Logged here are 11 crystals that contain tellurium with their density, formation energy and mean nearest-neighbour distance, computed at the PBEsol level using the unnamed code. Mean atomic masses are worked out from the formulae alone and are not part of the computed results.

<table>
<tr><th>crystal</th><th>density (g/cm³)</th><th>formation energy (eV/atom)</th><th>mean atomic mass (u)</th><th>mean nearest-neighbour distance (Å)</th></tr>
<tr><td>PtGeTeSe (P4/mmm)</td><td>9.48</td><td>-0.140</td><td>119</td><td>2.740</td></tr>
<tr><td>CdSnTe2 (R-3m)</td><td>6.98</td><td>-0.278</td><td>122</td><td>3.045</td></tr>
<tr><td>Mg2ZnCdTe4 (Pm)</td><td>4.76</td><td>-0.593</td><td>92</td><td>2.711</td></tr>
<tr><td>Lu2GeTe (I-42d)</td><td>6.62</td><td>-0.473</td><td>138</td><td>2.756</td></tr>
<tr><td>HgTe5 (Pmna)</td><td>7.50</td><td>0.104</td><td>140</td><td>2.996</td></tr>
<tr><td>In2TeS (P4/mbm)</td><td>5.87</td><td>-0.335</td><td>97</td><td>2.731</td></tr>
<tr><td>In2HgTe4 (I-42m)</td><td>6.52</td><td>-0.259</td><td>134</td><td>2.815</td></tr>
<tr><td>Mn2GaAgTe4 (I-42m)</td><td>5.55</td><td>-0.054</td><td>100</td><td>2.664</td></tr>
<tr><td>Ga2CuAgTe2Se2 (C2)</td><td>5.90</td><td>-0.308</td><td>91</td><td>2.484</td></tr>
<tr><td>Ge2BiSb3Te4Se4 (Cm)</td><td>6.31</td><td>-0.093</td><td>110</td><td>2.721</td></tr>
<tr><td>Cu4SiGeTe6 (Cm)</td><td>6.01</td><td>-0.048</td><td>93</td><td>2.531</td></tr>
</table>

The mean nearest-neighbour distance is largest for CdSnTe2 (3.045 Å) and smallest for Ga2CuAgTe2Se2 (2.484 Å). Mean nearest-neighbour distance and mean atomic mass broadly go together here: a larger mean nearest-neighbour distance usually comes with a higher mean atomic mass. It does not hold for CdSnTe2 against Lu2GeTe: mean nearest-neighbour distance 3.045 Å against 2.756 Å, but mean atomic mass 122 u against 138 u, so the mean atomic mass of CdSnTe2 is lower.